Below, minimum optical phonon frequency and lattice parameter a for 8 crystals of space group P4/nmm that contain antimony. All of it was calculated in UPET at the PET-OMAD-S level.

```
crystal  min. optical phonon at Γ (cm⁻¹)  a (Å)
LiZnSb                               -54   4.26
NaZnSb                                31   4.39
LaAuSb2                               33   4.47
RbCdSb                                38   4.83
CsCdSb                                38   4.89
KCdSb                                 41   4.75
NaCdSb                                47   4.60
KPbSb                                 52   5.40
```

Looking at minimum optical phonon frequency, the range runs from -54 cm⁻¹ for LiZnSb up to 52 cm⁻¹ for KPbSb. Crystals with a larger lattice parameter a tend to have a higher minimum optical phonon frequency as well, though not in every case. Take CsCdSb and NaCdSb: the lattice parameter a is larger for CsCdSb (4.89 Å against 4.60 Å), but the minimum optical phonon frequency is lower (38 cm⁻¹ against 47 cm⁻¹). When a phonon frequency in the table is negative, read it as imaginary. The structure with that frequency is not stable in this form.